### Calculated volume per atom, density of states near the Fermi level and lattice parameter c of crystals with the rutile structure

Listed below are volume per atom, density of states near the Fermi level and lattice parameter c for 14 crystals with the rutile structure. None of the values is measured, since all come from PBEsol calculations in Quantum ESPRESSO.

| crystal | volume per atom (Å³) | DOS within 0.2 eV of the Fermi level (states/eV per atom) | c (Å) |
|---|---|---|---|
| CoGe2 | 16.3 | 0.491 | 3.0651 |
| PtO2 | 10.9 | 0.491 | 3.1967 |
| RuS2 | 16.9 | 0.364 | 3.6344 |
| MnO2 | 9.0 | 0.244 | 2.8319 |
| AgO2 | 13.9 | 0.366 | 3.9927 |
| TiH2 | 7.8 | 0.311 | 3.1295 |
| SbO2 | 13.6 | 0.319 | 3.3608 |
| AuO2 | 11.8 | 0.302 | 3.3840 |
| PdF2 | 13.5 | 0.767 | 3.4679 |
| CrO2 | 9.3 | 0.256 | 2.8895 |
| OsSe2 | 20.0 | 0.335 | 3.8621 |
| PbH2 | 15.4 | 0.139 | 3.7738 |
| RuSe2 | 19.8 | 0.453 | 3.8227 |
| NbO2 | 11.6 | 0.495 | 2.8861 |

The volume per atom ranges from 7.8 Å³ for TiH2 to 20.0 Å³ for OsSe2. In most cases, a larger volume per atom goes with a larger lattice parameter c. One exception concerns CoGe2 and AuO2. Of the two, CoGe2 has the larger volume per atom, at 16.3 Å³ compared with 11.8 Å³. Its lattice parameter c of 3.0651 Å is nevertheless smaller than the 3.3840 Å found for AuO2. Crystals that contain oxygen number 7 in this table. Their mean volume per atom is 11.4 Å³, compared with 15.7 Å³ for the others.